For 12 crystals of three elements, the bulk modulus and elastic constant C13 were calculated with SevenNet-0, using SevenNet. The results are given in the table below.

```
crystal   structure  bulk modulus (GPa)  C13 (GPa)
Mn3Co2Ni      P-3m1              123.45         95
Mn2CuO3      I4/mmm              141.08        133
NbGa10Mo        R-3               86.17        103
CoNiPd         P3m1              202.36        129
Ce2ZrS6       P-3m1               79.85         70
GaBP2         P-4m2               98.13         88
Hf2AlCu        P3m1               79.02         64
Zr2SnC     P6_3/mmc              124.25        103
MgZnSe2      P4/mmm               67.35         50
SrCaBi       I4/mmm               23.96         17
ZrNbN2       P4/nmm              268.43        196
LiRuN        P6_3mc               45.94         36
```

The bulk modulus and the elastic constant C13 mostly move in the same direction. A crystal with a higher bulk modulus usually also has a higher elastic constant C13. Comparing Mn3Co2Ni with NbGa10Mo shows an exception. The bulk modulus of Mn3Co2Ni is higher (123.45 GPa against 86.17 GPa), while its elastic constant C13 is lower (95 GPa against 103 GPa). The mean bulk modulus is 157.51 GPa for the 3 crystals that contain zirconium, and 96.38 GPa for all the others.